For 11 crystals that contain caesium, minimum direct gaps as calculated with PBE0 using VASP 6.6.1. Prior structure relaxation: PBEsol. Mean atomic mass: from the formula, not from the calculations.

| crystal | minimum direct gap (eV) | mean atomic mass (u) |
|---|---|---|
| Cs2TiF6 (P-3m1) | 8.0 | 47.52 |
| CsNaS (P4/nmm) | 4.5 | 62.65 |
| Cs4TiSnCl12 (P4/mmm) | 4.4 | 62.42 |
| Cs2AlAgCl6 (Fm-3m) | 4.4 | 61.34 |
| CsRbGe2I6 (Pm) | 3.7 | 112.50 |
| Cs2GaCuCl6 (P-3m1) | 3.5 | 61.18 |
| CsCuO (Cmcm) | 3.0 | 70.82 |
| CsNaPb2I6 (P4/mmm) | 2.6 | 133.17 |
| CsRbPb2I6 (P4/mmm) | 2.6 | 139.42 |
| CsKPb2I6 (P4/mmm) | 2.6 | 134.78 |
| CsRbTlSbCl6 (F-43m) | 2.5 | 75.72 |

Mostly, a crystal with a larger minimum direct gap has a lower mean atomic mass. CsNaS and Cs2GaCuCl6 go against this. CsNaS has the larger minimum direct gap (4.5 eV against 3.5 eV) but a higher mean atomic mass (62.65 u against 61.18 u). Cs2TiF6 has the largest minimum direct gap (8.0 eV), and CsRbTlSbCl6 has the smallest minimum direct gap (2.5 eV). The 3 crystals that contain lead have a mean minimum direct gap of 2.6 eV, the others 4.2 eV.